**How crystals that contain palladium differ in density and Fermi velocity**

Collected below are 10 crystals that contain palladium and their density and Fermi velocity, each value the result of a PBEsol calculation in Quantum ESPRESSO.

| crystal | density (g/cm³) | mean Fermi velocity (×10⁵ m/s) |
|---|---|---|
| Au2PdSn (Heusler) | 14.7 | 7.347 |
| PdSi (I-4m2) | 7.3 | 6.792 |
| NiPdGe2 (P4mm) | 9.1 | 6.563 |
| MnPd (CsCl type) | 9.3 | 6.122 |
| Ni2PdSn (Heusler) | 10.5 | 5.655 |
| InCuPd2 (P3m1) | 10.5 | 5.505 |
| HfPd2 (I4/mmm) | 13.2 | 4.302 |
| AuPd3 (Cu3Au type) | 14.1 | 2.970 |
| MnCoPd (I4mm) | 9.7 | 2.301 |
| HfAlPd (half-Heusler) | 8.9 | 1.521 |

Looking at density alone, Au2PdSn leads with 14.7 g/cm³, and PdSi trails with 7.3 g/cm³. Set side by side, the Fermi velocities and densities in the table do not follow each other in any obvious way.